# Band gaps for crystals that contain phosphorus

This table holds calculated band gaps of 10 crystals that contain phosphorus. Method: r2SCAN, program: VASP. The structures used here are LDA relaxations. Mean atomic masses come from the formulas, not from the calculations.

```
crystal     structure  band gap (eV)  mean atomic mass (u)
Ta4P3C          Pm-3m           0.00                   104
GaInP2           P3m1           1.12                    62
Al4Sb2AsP        Ama2           1.20                    57
ZnGeP2          I-42d           1.35                    50
Ga3PN2           Imm2           0.55                    45
Zn4Si3GeP8        P-4           1.51                    42
V6PN2            P312           0.00                    41
GaAlP2          P-4m2           1.81                    40
Al2InBP4           Pm           0.98                    38
Al3PN2           Imm2           0.00                    23
```

Averaged over the 3 crystals that contain nitrogen, the band gap is 0.18 eV. The remaining crystals average 1.14 eV. Between the mean atomic mass and the band gap of these crystals no clear connection appears.